Calculated with PBE in VASP: band gap, electron affinity and mean nearest-neighbour distance of 17 films with (11-20) faces.

<table>
<tr><th>crystal</th><th>crystal structure</th><th>film</th><th>band gap (eV)</th><th>electron affinity (eV)</th><th>mean nearest-neighbour distance (Å)</th></tr>
<tr><td>Al2InSb2As(11-20)</td><td>P3m1</td><td>6.6 Å</td><td>0.27</td><td>4.68</td><td>2.63</td></tr>
<tr><td>Ga2In2AsP3(11-20)</td><td>R3m</td><td>6.1 Å</td><td>0.56</td><td>4.65</td><td>2.44</td></tr>
<tr><td>In5AsP4(11-20)</td><td>R3m</td><td>6.4 Å</td><td>0.70</td><td>4.45</td><td>2.57</td></tr>
<tr><td>Ga2In2SbAsN2(11-20)</td><td>–</td><td>8 Å, Sb at the surface</td><td>0.42</td><td>4.42</td><td>2.12</td></tr>
<tr><td>GeSn2C(11-20)</td><td>P3m1</td><td>7.9 Å</td><td>0.36</td><td>4.09</td><td>2.29</td></tr>
<tr><td>Ga4CdAs4Se(11-20)</td><td>R3m</td><td>8.2 Å</td><td>1.13</td><td>3.98</td><td>2.48</td></tr>
<tr><td>Hg2TeSe(11-20)</td><td>P3m1</td><td>4.6 Å</td><td>1.45</td><td>3.90</td><td>2.65</td></tr>
<tr><td>Ga2In3Sb4As(11-20)</td><td>R3m</td><td>9.0 Å</td><td>0.75</td><td>3.89</td><td>2.69</td></tr>
<tr><td>AlGaInSb3(11-20)</td><td>P3m1</td><td>4.5 Å</td><td>1.15</td><td>3.78</td><td>2.68</td></tr>
<tr><td>MgCd2Te3(11-20)</td><td>P3m1</td><td>7.0 Å</td><td>1.73</td><td>3.69</td><td>2.80</td></tr>
<tr><td>AlGa2As2P(11-20)</td><td>P3m1</td><td>4.0 Å</td><td>1.82</td><td>3.65</td><td>2.37</td></tr>
<tr><td>Mg2PBr(11-20)</td><td>R3m</td><td>4.2 Å</td><td>1.81</td><td>3.50</td><td>2.45</td></tr>
<tr><td>Mg4TeSe3(11-20)</td><td>R3m</td><td>6.5 Å</td><td>2.31</td><td>3.36</td><td>2.57</td></tr>
<tr><td>Al2PN(11-20)</td><td>R3m</td><td>3.4 Å</td><td>2.63</td><td>3.23</td><td>1.93</td></tr>
<tr><td>NaS(11-20)</td><td>P6_3/mmc</td><td>6.8 Å</td><td>1.28</td><td>2.86</td><td>2.46</td></tr>
<tr><td>Sc3Al2BN6(11-20)</td><td>–</td><td>9 Å, B at the surface</td><td>0.81</td><td>2.85</td><td>1.89</td></tr>
<tr><td>SrCaTeS(11-20)</td><td>R3m</td><td>4.4 Å</td><td>2.44</td><td>2.32</td><td>2.79</td></tr>
</table>

The band gap ranges from 0.27 eV for Al2InSb2As(11-20) to 2.63 eV for Al2PN(11-20). Electron affinity and band gap tend to move in opposite directions. A larger electron affinity usually comes with a smaller band gap. The tendency does not always hold. For MgCd2Te3(11-20), the electron affinity is larger than for Sc3Al2BN6(11-20) (3.69 eV against 2.85 eV), and still its band gap is larger (1.73 eV against 0.81 eV).